Table 1 gives calculated values of density of states near the Fermi level, Fermi velocity and formation energy for 10 crystals that contain tin. The calculations used optB88-vdW and were run in VASP 6.6.1. The mean atomic mass is not a calculated result. It follows directly from the chemical formula.

| crystal | structure | mean atomic mass (u) | DOS within 0.2 eV of the Fermi level (states/eV per atom) | mean Fermi velocity (×10⁵ m/s) | formation energy (eV/atom) |
|---|---|---|---|---|---|
| LiAg2Sn | Heusler | 85.3 | 0.241 | 11.478 | −0.2317 |
| Si2SnC | Pmm2 | 46.7 | 0.267 | 8.051 | 0.4591 |
| LiIr2Sn | Heusler | 127.5 | 0.275 | 9.219 | −0.2978 |
| LiSnBi | half-Heusler | 111.5 | 0.347 | 5.628 | −0.1063 |
| LiPd2Sn | Heusler | 84.6 | 0.408 | 8.532 | −0.6451 |
| ZnPtSn2 | P-3m1 | 124.5 | 0.416 | 8.341 | −0.3148 |
| CuPd2Sn | P4/mmm | 98.8 | 0.434 | 6.322 | −0.3467 |
| NiCu2Sn | Heusler | 76.1 | 0.442 | 7.289 | 0.0604 |
| LiPt2Sn | Heusler | 129.0 | 0.454 | 7.740 | −0.5996 |
| MnFeCoSn | F-43m | 72.1 | 0.829 | 1.596 | 0.0340 |

The data show a tendency for the density of states near the Fermi level and the Fermi velocity to move in opposite directions. A crystal with a higher density of states near the Fermi level mostly has a lower Fermi velocity. LiPt2Sn runs against this tendency when compared with LiSnBi. Its density of states near the Fermi level is higher, with 0.454 states/eV per atom as opposed to 0.347 states/eV per atom. Its Fermi velocity, however, is higher, with 7.740 ×10⁵ m/s as opposed to 5.628 ×10⁵ m/s. The Fermi velocity ranges from 1.596 ×10⁵ m/s for MnFeCoSn to 11.478 ×10⁵ m/s for LiAg2Sn.